The following values of lattice parameter a, estimated Vickers hardness and longitudinal speed of sound were calculated for 11 crystals with the zinc-blende structure with MACE-MPA-0, using MACE 0.3.16.

| crystal | a (Å) | estimated Vickers hardness (GPa) | longitudinal speed of sound (km/s) |
|---|---|---|---|
| SiC | 4.39 | 24.01 | 11.7 |
| BP | 4.53 | 14.31 | 9.6 |
| BAs | 4.81 | 11.92 | 7.4 |
| InN | 5.06 | 7.08 | 5.1 |
| AlP | 5.49 | 6.70 | 8.2 |
| GaP | 5.51 | 6.22 | 5.8 |
| GaAs | 5.74 | 5.02 | 4.6 |
| InP | 5.98 | 4.31 | 4.9 |
| SiSn | 6.02 | 3.95 | 4.8 |
| GeSn | 6.11 | 2.89 | 3.7 |
| InSb | 6.61 | 2.55 | 3.4 |

Where the longitudinal speed of sound is higher, the lattice parameter a is usually smaller. The tendency does not hold for AlP and BAs. Although AlP has the higher longitudinal speed of sound, 8.2 km/s compared with 7.4 km/s, its lattice parameter a of 5.49 Å is larger than the 4.81 Å of BAs. At 11.7 km/s, the longitudinal speed of sound of SiC is the highest in the set. That of InSb, 3.4 km/s, is the lowest.